Results for films with (11-20) faces that contain oxygen: band gap and mean nearest-neighbour distance

We calculated the band gap and mean nearest-neighbour distance of 11 films with (11-20) faces that contain oxygen. The calculations used r2SCAN and were run in VASP.

| crystal | crystal structure | film | band gap (eV) | mean nearest-neighbour distance (Å) |
|---|---|---|---|---|
| BaMgC2O6(11-20) | R-3m | 10.1 Å | 4.443 | 1.499 |
| MgSiO3(11-20) | R3c | 7.3 Å | 4.325 | 1.722 |
| ScAlO3(11-20) | R3c | 7.6 Å | 4.273 | 1.893 |
| MgScGaO4(11-20) | R3m | 6.6 Å | 3.787 | 1.927 |
| LaCuO2(11-20) | R-3m | 7.6 Å | 2.352 | 1.921 |
| AlInO3(11-20) | R3m | 6.5 Å | 2.194 | 1.872 |
| ZnCdO2(11-20) | P3m1 | 6.8 Å | 1.210 | 1.971 |
| Cs2O(11-20) | R-3m | 4.1 Å | 1.040 | 2.652 |
| LiTaO2(11-20) | P6_3/mmc | 7.2 Å | 0.262 | 1.979 |
| TiSbO3(11-20) | R3m | 8.5 Å | 0.000 | 1.916 |
| NbVCO(11-20) | R3m | 9.1 Å | 0.000 | 2.010 |

The band gap and the mean nearest-neighbour distance tend to move in opposite directions. A larger band gap usually comes with a smaller mean nearest-neighbour distance. An exception to the trend: ZnCdO2(11-20) has a larger band gap than TiSbO3(11-20) (1.210 eV against 0.000 eV), but a larger mean nearest-neighbour distance (1.971 Å against 1.916 Å).

MgScGaO4(11-20) and AlInO3(11-20) also break the trend. MgScGaO4(11-20) has the larger band gap (3.787 eV against 2.194 eV), but its mean nearest-neighbour distance is larger (1.927 Å against 1.872 Å). Of the crystals in the table, 3 contain magnesium. They average 4.185 eV in band gap. The remaining crystals average 1.416 eV.